# Data on defect formation energy, maximum shift of a host atom and outward shift of the neighbours for point defects in crystals that contain oxygen

Calculations with MACE-MPA-0 in MACE give the defect formation energy, maximum shift of a host atom and outward shift of the neighbours of 10 point defects in crystals that contain oxygen, collected in the table.

<table>
<tr><th>crystal</th><th>crystal structure</th><th>defect</th><th>defect formation energy (eV)</th><th>max. shift of a host atom (Å)</th><th>mean outward shift of neighbours (Å)</th></tr>
<tr><td>MgZn7O8</td><td>Pm</td><td>O vacancy (site 2 of 8), cell of 31 atoms</td><td>4.77</td><td>0.32</td><td>−0.20</td></tr>
<tr><td>LiAlO2</td><td>P4_12_12</td><td>O vacancy, cell of 31 atoms</td><td>6.75</td><td>0.46</td><td>0.03</td></tr>
<tr><td>Al2GaInO6</td><td>Cm</td><td>O vacancy (next to 3 Al), cell of 29 atoms</td><td>6.50</td><td>0.29</td><td>0.19</td></tr>
<tr><td>In2Ge2O7</td><td>C2/m</td><td>O vacancy (site 2 of 3), cell of 32 atoms</td><td>3.29</td><td>0.41</td><td>−0.41</td></tr>
<tr><td>SiGeO4</td><td>P-42_1m</td><td>Si-on-Ge antisite, cell of 24 atoms</td><td>−2.83</td><td>0.09</td><td>−0.07</td></tr>
<tr><td>MgZnGe2O6</td><td>R3</td><td>Mg-on-Zn antisite, cell of 40 atoms</td><td>−2.85</td><td>0.03</td><td>−0.02</td></tr>
<tr><td>AlGaCu2O4</td><td>P-3m1</td><td>Ga-on-Cu antisite, cell of 32 atoms</td><td>0.03</td><td>0.08</td><td>0.01</td></tr>
<tr><td>MgZn2O3</td><td>P3m1</td><td>O vacancy (site 6 of 6), cell of 47 atoms</td><td>4.93</td><td>0.23</td><td>−0.17</td></tr>
<tr><td>SiGeSn2O8</td><td>Cmm2</td><td>Si-on-Sn antisite (site 2 of 2), cell of 24 atoms</td><td>−1.74</td><td>0.22</td><td>−0.18</td></tr>
<tr><td>ZnO</td><td>Imm2</td><td>Zn vacancy, −4.5% biaxial strain in the (110) plane, cell of 31 atoms</td><td>1.28</td><td>0.15</td><td>0.06</td></tr>
</table>

Knowing the defect formation energy of a crystal in this table says little about its outward shift of the neighbours.

Only neutral defects are treated, with energies computed for exchange of atoms with the pure elements.